**Density of states near the Fermi level and change in volume per atom for point defects in crystals that contain titanium**

We calculated the density of states near the Fermi level and change in volume per atom of 14 point defects in crystals that contain titanium with LDA, using CP2K. The values are collected below.

```
crystal	crystal structure	defect	DOS within 0.4 eV of the Fermi level (states/eV per atom)	change in volume (%)
TiMoS4	P-6m2	Sc-doped, cell of 24 atoms	0.18	0.942
TiSe2	CdI2 type	5.56% P	0.30	-1.152
TiH2	I4/mmm	12.5% O	0.33	6.242
TiN	rock salt	Bi-doped, cell of 32 atoms	0.34	4.912
ZrTiSi2	Pmn2_1	6.25% Ge	0.35	0.387
TiSeS	P-3m1	25% Bi	0.35	3.809
TiMoSeS3	P3m1	As-doped, cell of 24 atoms	0.36	0.221
Ti2AlN	P6_3/mmc	25% Zn	0.43	-0.269
Ti2N	I4_1/amd	25% C	0.50	1.385
Ti2C	Fd-3m	12.5% B	0.54	0.971
Zr4Ti4N5	P-4m2	20% C	0.55	1.197
TiMoSi2	Pmn2_1	25% Zr	0.56	2.743
Ti2SbP	P6_3/mmc	25% Cd	0.57	0.389
TiCo2	cubic Laves	12.5% Sc	1.31	1.053
```

Of all entries, TiCo2 with 12.5% Sc reaches the highest density of states near the Fermi level with 1.31 states/eV per atom, while Sc-doped TiMoS4 stays at 0.18 states/eV per atom, the lowest value listed. Knowing the change in volume per atom of a crystal in this table says little about its density of states near the Fermi level.